# Point defects in crystals that contain silicon: maximum gap near the Fermi level and maximum atomic spin moment

We compute the maximum gap near the Fermi level and maximum atomic spin moment of 8 point defects in crystals that contain silicon with PBE, using Quantum ESPRESSO 7.5, and collect the results in the table. Before these calculations, we relax the crystal structures with PBEsol.

```
crystal    crystal structure                                      defect  max. gap near the Fermi level (eV)  max. spin moment of an atom (μB)
Zr2SiGeO8                I-4  Zr vacancy (site 2 of 2), cell of 23 atoms                                3.22                              0.59
Si2GeO6                   C2                                     4.17% N                                2.99                              0.54
Si2GeN4                   Pm  Ge vacancy (site 1 of 2), cell of 27 atoms                                2.80                              0.66
Si3GeO8                 C2/m                                     4.17% N                                2.65                              0.57
MgSiN2                 I-42d                Mg vacancy, cell of 31 atoms                                2.61                              0.30
Si3N4                  I-43d                   C-doped, cell of 28 atoms                                2.37                              0.37
Si3Ge3N8                  R3                   C-doped, cell of 28 atoms                                1.77                              0.42
SiC                 wurtzite            H interstitial, cell of 49 atoms                                1.35                              0.38
```

Crystals with a larger maximum atomic spin moment mostly have a larger maximum gap near the Fermi level as well. An exception is C-doped Si3Ge3N8, whose maximum atomic spin moment of 0.42 μB is larger than that of the Mg vacancy in MgSiN2 (0.30 μB), while its maximum gap near the Fermi level, 1.77 eV, is smaller than that of the Mg vacancy in MgSiN2, 2.61 eV.

The Zr vacancy in Zr2SiGeO8 shows the largest maximum gap near the Fermi level in the table (3.22 eV), while the H interstitial in SiC shows the smallest (1.35 eV). Averaged over the 3 crystals that contain oxygen, the maximum gap near the Fermi level comes to 2.95 eV, against 2.18 eV for the rest.